A table of crystals of space group P3m1 with their volume per atom and density

For 14 crystals of space group P3m1, the volume per atom and density were calculated with SevenNet-0+D3(BJ), using SevenNet, and are collected in the table that follows. Unlike the other columns, the mean atomic mass is not calculated but obtained from the formula of each crystal.

<table>
<tr><th>crystal</th><th>volume per atom (Å³)</th><th>mean atomic mass (u)</th><th>density (g/cm³)</th></tr>
<tr><td>Ga4TeSe2S</td><td>25.0</td><td>74.6</td><td>4.946</td></tr>
<tr><td>Al2SbP</td><td>24.0</td><td>51.7</td><td>3.577</td></tr>
<tr><td>MgSnN2</td><td>14.1</td><td>42.8</td><td>5.049</td></tr>
<tr><td>Rb2KNb3O9</td><td>13.7</td><td>42.2</td><td>5.111</td></tr>
<tr><td>AlGaIn2N4</td><td>13.3</td><td>47.8</td><td>5.964</td></tr>
<tr><td>LuZnAgP2</td><td>18.3</td><td>82.0</td><td>7.432</td></tr>
<tr><td>AlGa5As6</td><td>22.9</td><td>68.8</td><td>4.984</td></tr>
<tr><td>AlGa5Sb6</td><td>28.8</td><td>92.2</td><td>5.306</td></tr>
<tr><td>GaInSe2</td><td>27.2</td><td>85.6</td><td>5.228</td></tr>
<tr><td>Ga7InSe8</td><td>25.4</td><td>77.2</td><td>5.046</td></tr>
<tr><td>Ga3SbAs2</td><td>24.6</td><td>80.1</td><td>5.410</td></tr>
<tr><td>GaAlSb2</td><td>29.0</td><td>85.1</td><td>4.862</td></tr>
<tr><td>GaH2N</td><td>10.3</td><td>21.4</td><td>3.442</td></tr>
<tr><td>YAlInN3</td><td>11.8</td><td>45.5</td><td>6.381</td></tr>
</table>

- No consistent connection between the density and the mean atomic mass can be discerned in these data.
- The density hardly distinguishes Rb2KNb3O9 (5.111 g/cm³) from Ga7InSe8 (5.046 g/cm³). The mean atomic mass, however, does: 42.2 u for Rb2KNb3O9, 77.2 u for Ga7InSe8.
- The density ranges from 3.442 g/cm³ for GaH2N to 7.432 g/cm³ for LuZnAgP2.